### Values of density of states near the Fermi level and substitution energy for point defects in crystals that contain selenium

Below are 12 point defects in crystals that contain selenium with their density of states near the Fermi level and substitution energy. All values were calculated with PBEsol using VASP.

```
crystal,crystal structure,defect,DOS within 0.4 eV of the Fermi level (states/eV per atom),substitution energy (eV)
PdSe2,Pa-3,"Au-doped, cell of 24 atoms",0.561,1.06
TaNb3Se8,P2/m,"Sb-doped, cell of 24 atoms",0.539,2.06
Ta4SeS,P4mm,"Br-doped, cell of 24 atoms",0.529,1.53
Cu4Te3Se,P-6m2,"P-doped, cell of 32 atoms",0.484,0.31
NiSbSe,P2_13,"Cr-doped, cell of 24 atoms",0.455,0.75
Cu3AsSe4,I-42m,"Sn-doped, cell of 32 atoms",0.388,-1.07
CaPd5Se,P4/mmm,"Zn-doped, cell of 28 atoms",0.357,0.78
Cr2CuSe4,spinel,"Ag-doped, cell of 28 atoms",0.354,0.50
TaSn3Se8,–,"Nb-doped, sheet, cell of 24 atoms",0.302,-1.50
Pt2TeSe2S,Cm,"P-doped, cell of 36 atoms",0.274,0.12
Hf3Te2Se2S2,–,"P-doped, sheet, cell of 27 atoms",0.128,0.67
Cd2SnSeS2,I4mm,"Al-doped, cell of 30 atoms",0.089,-1.18
```

In most cases, the crystals with a higher substitution energy also show a higher density of states near the Fermi level. P-doped Hf3Te2Se2S2 and Sn-doped Cu3AsSe4 go against the trend. With 0.67 eV against −1.07 eV, P-doped Hf3Te2Se2S2 has the higher substitution energy, yet its density of states near the Fermi level of 0.128 states/eV per atom is lower than the 0.388 states/eV per atom of Sn-doped Cu3AsSe4.

Zn-doped CaPd5Se breaks the pattern too when set against P-doped Cu4Te3Se. Its substitution energy is higher (0.78 eV compared with 0.31 eV), but the density of states near the Fermi level of Zn-doped CaPd5Se (0.357 states/eV per atom) is lower than that of P-doped Cu4Te3Se (0.484 states/eV per atom). On average, the density of states near the Fermi level is 0.255 states/eV per atom for the 4 crystals that contain sulfur and 0.430 states/eV per atom for the rest. At 0.561 states/eV per atom, the density of states near the Fermi level of Au-doped PdSe2 is the highest density of states near the Fermi level here. The lowest density of states near the Fermi level is that of Al-doped Cd2SnSeS2, at 0.089 states/eV per atom.

The defect energies are for neutral defects, with atoms taken from or given to the pure elements.